**Tantalum-doped crystals compared by density of states near the Fermi level and substitution energy**

Here we compare density of states near the Fermi level and substitution energy for 11 tantalum-doped crystals. The values come from calculations with PBEsol, run in GPAW 26.7.0.

```json
[
  {"crystal": "YNbB4", "crystal structure": "Pmmm", "defect": "Ta-doped, cell of 24 atoms", "DOS within 0.4 eV of the Fermi level (states/eV per atom)": 0.140, "substitution energy (eV)": 0.06},
  {"crystal": "NbW2CN2", "crystal structure": "P-6m2", "defect": "Ta-doped, −2.4% biaxial strain in the (0001) plane, cell of 24 atoms", "DOS within 0.4 eV of the Fermi level (states/eV per atom)": 0.218, "substitution energy (eV)": -1.44},
  {"crystal": "Nb2PC", "crystal structure": "P6_3/mmc", "defect": "Ta-doped, cell of 32 atoms", "DOS within 0.4 eV of the Fermi level (states/eV per atom)": 0.336, "substitution energy (eV)": 0.10},
  {"crystal": "ZrTiSi4", "crystal structure": "F222", "defect": "Ta-doped, cell of 36 atoms", "DOS within 0.4 eV of the Fermi level (states/eV per atom)": 0.336, "substitution energy (eV)": 0.05},
  {"crystal": "ZrHfTiN3", "crystal structure": "P3m1", "defect": "Ta-doped, cell of 24 atoms", "DOS within 0.4 eV of the Fermi level (states/eV per atom)": 0.340, "substitution energy (eV)": 1.64},
  {"crystal": "NbWC", "crystal structure": "P3m1", "defect": "Ta-doped, cell of 27 atoms", "DOS within 0.4 eV of the Fermi level (states/eV per atom)": 0.370, "substitution energy (eV)": -0.80},
  {"crystal": "CaN2", "crystal structure": "I4/mmm", "defect": "Ta-doped, cell of 24 atoms", "DOS within 0.4 eV of the Fermi level (states/eV per atom)": 0.443, "substitution energy (eV)": 0.49},
  {"crystal": "WMo2", "crystal structure": "I4/mmm", "defect": "Ta-doped, cell of 27 atoms", "DOS within 0.4 eV of the Fermi level (states/eV per atom)": 0.572, "substitution energy (eV)": -0.43},
  {"crystal": "Ti2Al9W", "crystal structure": "P4/mmm", "defect": "Ta-doped, cell of 24 atoms", "DOS within 0.4 eV of the Fermi level (states/eV per atom)": 0.603, "substitution energy (eV)": 0.89},
  {"crystal": "NbCo3", "crystal structure": "Cu3Au type", "defect": "Ta-doped, cell of 32 atoms", "DOS within 0.4 eV of the Fermi level (states/eV per atom)": 1.049, "substitution energy (eV)": -0.22},
  {"crystal": "TiNbCo6", "crystal structure": "P4/mmm", "defect": "Ta-doped, cell of 32 atoms", "DOS within 0.4 eV of the Fermi level (states/eV per atom)": 1.272, "substitution energy (eV)": -0.21}
]
```

Of all the crystals here, Ta-doped TiNbCo6 has the highest density of states near the Fermi level. Its value is 1.272 states/eV per atom. The lowest density of states near the Fermi level is that of Ta-doped YNbB4, 0.140 states/eV per atom. No clear link between substitution energy and density of states near the Fermi level appears here.

Each defect is neutral. The energies count atoms as exchanged with the pure elements.